Density and mean nearest-neighbour distance for a set of crystals of space group I4/mmm

VASP 6.6.1 calculations with AM05 gave the density and mean nearest-neighbour distance of the 8 crystals of space group I4/mmm in the table. The mean atomic mass is given by the formula rather than calculated.

```json
[
  {"crystal": "ZrAl3", "density (g/cm³)": 4.20, "mean atomic mass (u)": 43.04, "mean nearest-neighbour distance (Å)": 2.821},
  {"crystal": "Pd", "density (g/cm³)": 12.11, "mean atomic mass (u)": 106.42, "mean nearest-neighbour distance (Å)": 2.676},
  {"crystal": "CuAuSn", "density (g/cm³)": 11.87, "mean atomic mass (u)": 126.41, "mean nearest-neighbour distance (Å)": 2.665},
  {"crystal": "Hf4CN3", "density (g/cm³)": 13.86, "mean atomic mass (u)": 96.00, "mean nearest-neighbour distance (Å)": 2.244},
  {"crystal": "BaO2", "density (g/cm³)": 5.77, "mean atomic mass (u)": 56.44, "mean nearest-neighbour distance (Å)": 1.869},
  {"crystal": "BaC2", "density (g/cm³)": 3.95, "mean atomic mass (u)": 53.78, "mean nearest-neighbour distance (Å)": 1.831},
  {"crystal": "SrC2", "density (g/cm³)": 3.29, "mean atomic mass (u)": 37.21, "mean nearest-neighbour distance (Å)": 1.760},
  {"crystal": "CaC2", "density (g/cm³)": 2.26, "mean atomic mass (u)": 21.37, "mean nearest-neighbour distance (Å)": 1.691}
]
```

ZrAl3 has the largest mean nearest-neighbour distance in the table (2.821 Å), and CaC2 has the smallest mean nearest-neighbour distance (1.691 Å). Crystals with a higher density tend to have a larger mean nearest-neighbour distance. An exception: Hf4CN3 has a higher density than ZrAl3 (13.86 g/cm³ against 4.20 g/cm³), yet its mean nearest-neighbour distance is smaller (2.244 Å against 2.821 Å). The series CaC2 1.691 Å, SrC2 1.760 Å, BaC2 1.831 Å shows the mean nearest-neighbour distance increasing steadily as the changing element moves down its group.